## Crystals of space group Im-3: calculated volume per atom and density

Here we compare 8 crystals of space group Im-3 in terms of their volume per atom and density. The values were computed with LDA, using VASP.

| crystal | volume per atom (Å³) | density (g/cm³) |
|---|---|---|
| CeRu4P12 | 14.961 | 5.981 |
| LaFe4P12 | 13.492 | 5.314 |
| LaRu4P12 | 15.079 | 5.926 |
| CeOs4P12 | 15.258 | 8.148 |
| LuFe4P12 | 13.195 | 5.700 |
| RhSb3 | 24.336 | 7.987 |
| EuRu4P12 | 14.973 | 6.053 |
| CeFe4P12 | 13.303 | 5.398 |

Crystals with a higher density mostly show a larger volume per atom too, even if a few do not follow this pattern. A counterexample is provided by LuFe4P12 and LaFe4P12. With a density of 5.700 g/cm³, LuFe4P12 lies above LaFe4P12 at 5.314 g/cm³, but its volume per atom, at 13.195 Å³, is smaller than the 13.492 Å³ found for LaFe4P12. To obtain the density, divide the mean atomic mass in u by the volume per atom in Å³, then multiply by 1.6605 to express it in g/cm³.